The following table covers 9 crystals that contain niobium. It shows their calculated shear modulus and elastic constant C44, obtained with MACE-MPA-0 in MACE 0.3.16.

```
crystal,structure,shear modulus (GPa),C44 (GPa)
NbCo6Mo,P4/mmm,100.5,131
RbNbO3,cubic perovskite,106.3,96
Zr2NbW3N6,P3m1,47.1,96
Ta5NbFe2S12,P321,75.4,73
NbCo6Si3Ge3,P6mm,84.2,68
Li4TaNb2BiO12,R3,63.1,62
Nb6AlSnC2,Fm-3m,58.9,49
CaNbNO2,P4mm,45.9,49
ScNbSn4,I422,27.8,26
```

- The elastic constant C44 is highest for NbCo6Mo (131 GPa) and lowest for ScNbSn4 (26 GPa).
- Compare the columns for elastic constant C44 and shear modulus. Where the elastic constant C44 is higher, the shear modulus is mostly higher too.
- Zr2NbW3N6 and NbCo6Si3Ge3 go against this tendency. Zr2NbW3N6 has the higher elastic constant C44 of the two (96 GPa and 68 GPa), but its shear modulus of 47.1 GPa is lower than that of NbCo6Si3Ge3, which is 84.2 GPa.